For 8 point defects in crystals that contain cobalt we tabulate the distance to the site's neighbours and change in volume per atom. These are computed results, obtained with EAM using LAMMPS.

| crystal | crystal structure | defect | mean distance to neighbours (Å) | change in volume (%) |
|---|---|---|---|---|
| CoCuPt | P3m1 | 25% Ag | 2.6585 | 4.165 |
| Co2Cu4Pt | R3m | 25% Ag, −3.6% biaxial strain in the (0001) plane | 2.6356 | 3.936 |
| FeCoNiPd | Pmmm | 25% Au | 2.6478 | 2.952 |
| FeCoNiPt | Pmmm | 25% Al | 2.6125 | 2.836 |
| Fe3Co2Ni | P4/mmm | 8.33% Cu, −3% biaxial strain in the (001) plane | 2.4731 | 0.315 |
| FeCo3Ni3Pt | P4mm | 8.33% Cu, −1.5% biaxial strain in the (001) plane | 2.5100 | 0.114 |
| Fe2Co3Cu3 | P-4m2 | 8.33% Ni | 2.5312 | −0.046 |
| TaCo3 | Cu3Au type | W-doped, cell of 32 atoms | 2.5910 | −0.106 |

As a general trend, a crystal with a larger distance to the site's neighbours tends to have a larger change in volume per atom too. The trend does not hold for W-doped TaCo3 and Fe3Co2Ni with 8.33% Cu. Although the distance to the site's neighbours of W-doped TaCo3 is larger (2.5910 Å against 2.4731 Å), its change in volume per atom of −0.106 % is smaller than the 0.315 % of Fe3Co2Ni with 8.33% Cu. Of the crystals listed, CoCuPt with 25% Ag has the largest distance to the site's neighbours (2.6585 Å) and Fe3Co2Ni with 8.33% Cu the smallest (2.4731 Å). The mean distance to the site's neighbours is 2.5549 Å among the 5 crystals that contain iron and 2.6284 Å among those that do not.